This table lists the minimum direct gaps of 11 crystals of three elements, calculated with PBE0 in VASP. For the structures, we relied on a prior relaxation with HSE06. Unlike the other columns, the mean atomic mass is simply worked out from each formula.

```
crystal           mean atomic mass (u)  minimum direct gap (eV)
InAgSe2 (I-42d)                   95.2                      1.6
AgAsSe2 (R3m)                     85.2                      1.7
NaAsSe2 (R3m)                     64.0                      2.5
Au2MoO4 (spinel)                  79.1                      2.7
SrSnO3 (I4/mcm)                   50.9                      4.2
MgZn2O3 (P-3m1)                   33.8                      4.4
Ba2MgO3 (P-3m1)                   57.8                      4.5
AlGa2N3 (P3m1)                    34.7                      4.5
GaCuO2 (R-3m)                     41.3                      4.5
Zn2SiO4 (Cmmm)                    31.8                      4.6
SiPbO4 (I-4)                      49.9                      4.8
```

The minimum direct gap ranges from 1.6 eV for InAgSe2 up to 4.8 eV for SiPbO4. The minimum direct gap and the mean atomic mass mostly move in opposite directions, so a larger minimum direct gap usually means a lower mean atomic mass. Not every pair fits. The minimum direct gap of SiPbO4 is larger than that of MgZn2O3 (4.8 eV against 4.4 eV), and still the mean atomic mass of SiPbO4 is higher (49.9 u against 33.8 u).